**Crystals of space group R-3: mean nearest-neighbour distance and formation energy**

This table covers 12 crystals of space group R-3. The columns give mean nearest-neighbour distance and formation energy, calculated with r2SCAN in the unnamed code.

```
crystal	mean nearest-neighbour distance (Å)	formation energy (eV/atom)
ZrZnF6	2.02	-3.486
CdSiO3	1.86	-2.214
TaV6N7	1.95	-1.165
MgSnSe3	2.67	-0.775
Ag6TeO6	2.05	-0.481
Ti3Ni4	2.43	-0.410
Pd2Te3	2.72	-0.332
Ta3Ni4	2.45	-0.174
CuAu5Sn6	2.75	-0.106
V6Mo	2.55	-0.044
Al6Cu	2.72	-0.019
CuAg5Sn6	2.74	0.093
```

Sorted by mean nearest-neighbour distance, the crystals show a mostly rising formation energy. A crystal with a larger mean nearest-neighbour distance usually has a higher formation energy. Pd2Te3 and V6Mo break the trend. The mean nearest-neighbour distance is larger for Pd2Te3 (2.72 Å) than for V6Mo (2.55 Å). The formation energy is lower for Pd2Te3 (−0.332 eV/atom) than for V6Mo (−0.044 eV/atom). The mean nearest-neighbour distance is almost equal for ZrZnF6 (2.02 Å) and Ag6TeO6 (2.05 Å). The formation energy is not: −3.486 eV/atom for ZrZnF6, −0.481 eV/atom for Ag6TeO6. CuAu5Sn6 has the largest mean nearest-neighbour distance in the table, 2.75 Å. The smallest mean nearest-neighbour distance belongs to CdSiO3, with 1.86 Å.